The following table contains the shear modulus and mean nearest-neighbour distance of 10 crystals that contain niobium. None of the values are measured. They were obtained from calculations with PET-OMAD-S in UPET 0.3.1.

| crystal | shear modulus (GPa) | mean nearest-neighbour distance (Å) |
|---|---|---|
| NbMo3N4 (P-3m1) | 201 | 2.1657 |
| HfNb3N4 (Pm-3m) | 158 | 2.2029 |
| Hf2Nb3N5 (R-3m) | 150 | 2.2034 |
| NbW6 (C2/m) | 107 | 2.7242 |
| Ta2NbMoC2 (P3m1) | 96 | 2.1541 |
| HfNbAlC (P-3m1) | 95 | 2.3720 |
| ScNbSi2 (Pmc2_1) | 88 | 2.5237 |
| TiNbCu6 (Pmm2) | 61 | 2.5242 |
| NbGe2 (Cmcm) | 50 | 2.6271 |
| Hf5Nb (Cm) | 29 | 3.0333 |

The shear modulus ranges from 29 GPa for Hf5Nb to 201 GPa for NbMo3N4. As a rule, though not without exceptions, the crystals whose shear modulus is higher are those whose mean nearest-neighbour distance is smaller. A case that does not fit is that of NbW6 and ScNbSi2. The shear modulus is 107 GPa for NbW6 and 88 GPa for ScNbSi2, and the mean nearest-neighbour distance is 2.7242 Å and 2.5237 Å, so the crystal with the higher shear modulus here has the larger mean nearest-neighbour distance. The 3 crystals that contain nitrogen have a mean shear modulus of 170 GPa, compared with 75 GPa for the others.